Below you will find 15 crystals of four elements with their mean nearest-neighbour distance, density and maximum atomic spin moment, all of them computed with SCAN in VASP 6.6.1.

| crystal | mean nearest-neighbour distance (Å) | density (g/cm³) | max. spin moment of an atom (μB) |
|---|---|---|---|
| Ni2Cu3PtIr3 (P31m) | 2.5490 | 15.9 | 0.9 |
| V2NiIrSi2 (R3m) | 2.3657 | 7.9 | 1.1 |
| Ba2LaIrO6 (R-3) | 2.1722 | 7.4 | 1.2 |
| CsVMo2O8 (P-3m1) | 1.9018 | 3.8 | 1.7 |
| Ta2NbMoO8 (P-1) | 2.0109 | 8.0 | 2.1 |
| ZnFeCoSi (F-43m) | 2.4776 | 7.4 | 2.7 |
| Fe2CoNi4Pd (Pmmm) | 2.4742 | 9.4 | 3.2 |
| Fe2Ni6Pd3Pt (Pmm2) | 2.5252 | 11.1 | 3.3 |
| MnFeNi9Pd (P4mm) | 2.4739 | 9.3 | 3.6 |
| MnFeCoNi9 (P4mm) | 2.4590 | 9.0 | 3.6 |
| MnFeNi9Pt (P4mm) | 2.4796 | 10.4 | 3.7 |
| AlFeAsN (P3m1) | 2.0339 | 4.4 | 3.8 |
| Li2MgMnPd4 (R-3m) | 2.6085 | 7.7 | 4.1 |
| Mn2NiAuSb2 (P-62m) | 2.6477 | 9.1 | 4.2 |
| SrEuTi2O6 (Fm-3m) | 2.1139 | 6.0 | 6.5 |

I don't see a clear connection between the maximum atomic spin moment and the mean nearest-neighbour distance in these results. Of all the crystals here, SrEuTi2O6 has the largest maximum atomic spin moment (6.5 μB), while Ni2Cu3PtIr3 has the smallest (0.9 μB).